Calculated net spin moment per atom and mean nearest-neighbour distance for crystals of three elements

For 9 crystals of three elements we computed the net spin moment per atom and mean nearest-neighbour distance with vdW-DF-C09 in SIESTA 5.4.2, and the results are collected in the table. Unlike the other columns, the mean atomic mass needs no calculation. It follows from the formula.

| crystal | structure | mean atomic mass (u) | net moment per atom (μB) | mean nearest-neighbour distance (Å) |
|---|---|---|---|---|
| MgMn2O4 | Cmcm | 28 | 0.0 | 1.9312 |
| CdNiO4 | Amm2 | 39 | 0.0 | 1.9497 |
| CrClO | Pmmn | 34 | 1.0 | 2.0785 |
| TiMnRh2 | Heusler | 77 | 1.2 | 2.6322 |
| MnHg2Ge2 | Fmmm | 120 | 0.1 | 2.4754 |
| SrCoO3 | cubic perovskite | 39 | 0.5 | 2.0481 |
| LaCo2P2 | I4/mmm | 64 | 0.2 | 2.3903 |
| MgCr2O4 | Cmcm | 27 | 0.0 | 1.9713 |
| VFeO4 | Cmmm | 28 | 0.0 | 1.8716 |

Most crystals with a larger mean nearest-neighbour distance also show a larger net spin moment per atom, but this holds as a tendency rather than a rule. Compare MnHg2Ge2 with CrClO. Although MnHg2Ge2 has a larger mean nearest-neighbour distance (2.4754 Å versus 2.0785 Å), its net spin moment per atom is smaller (0.1 μB versus 1.0 μB).